The table gives Young's modulus, elastic constant C11 and lattice parameter a for 6 crystals of space group P3_121, calculated with PET-MAD-S 1.6 in UPET 0.3.1.

\begin{tabular}{lrrr}
\hline
crystal & Young's modulus (GPa) & C11 (GPa) & a (Å) \\
\hline
GeO2 & 64.2 & 58.2 & 5.0031 \\
CdTe & 44.2 & 61.2 & 4.5414 \\
GeS2 & 35.3 & 39.9 & 5.9008 \\
Te & 21.0 & 22.5 & 4.6428 \\
HgTe & 18.0 & 23.1 & 4.6792 \\
S & 12.7 & 7.2 & 4.6618 \\
\hline
\end{tabular}

Young's modulus and elastic constant C11 tend to rise together in this table. GeO2 and CdTe go against this tendency. The Young's modulus of GeO2 is 64.2 GPa and that of CdTe is 44.2 GPa, but the elastic constant C11 of GeO2, 58.2 GPa, is lower than that of CdTe, 61.2 GPa. The elastic constant C11 is highest for CdTe and lowest for S.